### Crystals of space group P4/mbm: lattice parameter c, mean nearest-neighbour distance and elastic constant C13

We calculated the lattice parameter c, mean nearest-neighbour distance and elastic constant C13 of 14 crystals of space group P4/mbm with PBEsol. The calculations used the unnamed code. The table gives the results.

| crystal | c (Å) | mean nearest-neighbour distance (Å) | C13 (GPa) |
|---|---|---|---|
| La2Ni2Sn | 3.8660 | 2.76 | 68.40 |
| LuB2C2 | 3.3712 | 1.73 | 32.48 |
| YB2C2 | 3.5112 | 1.75 | 41.91 |
| Ti2RuSi2 | 3.7790 | 2.44 | 125.43 |
| Ti2TaSi2 | 3.3647 | 2.49 | 107.65 |
| Th3Al2 | 3.6226 | 3.00 | 49.35 |
| Zr2NbSi2 | 3.7024 | 2.58 | 102.44 |
| Th3Pb2 | 4.2498 | 3.19 | 58.77 |
| Zr2WSi2 | 3.7529 | 2.55 | 117.20 |
| TiNb2Si2 | 3.4688 | 2.50 | 120.32 |
| Cr3B2 | 2.8504 | 2.04 | 192.10 |
| Hf2TaSi2 | 3.6591 | 2.56 | 114.81 |
| Zr2TaSi2 | 3.6967 | 2.58 | 108.69 |
| Ti2PtSi2 | 3.7938 | 2.44 | 125.60 |

Here, knowing the elastic constant C13 says little about the mean nearest-neighbour distance. The elastic constant C13 ranges from 32.48 GPa for LuB2C2 to 192.10 GPa for Cr3B2.

The 8 crystals that contain silicon have a mean elastic constant C13 of 115.27 GPa. The others have a mean of 73.83 GPa. Consider Ti2TaSi2 107.65 GPa, Zr2TaSi2 108.69 GPa, Hf2TaSi2 114.81 GPa. Here one element is replaced by the next one down its group. Each step raises the elastic constant C13.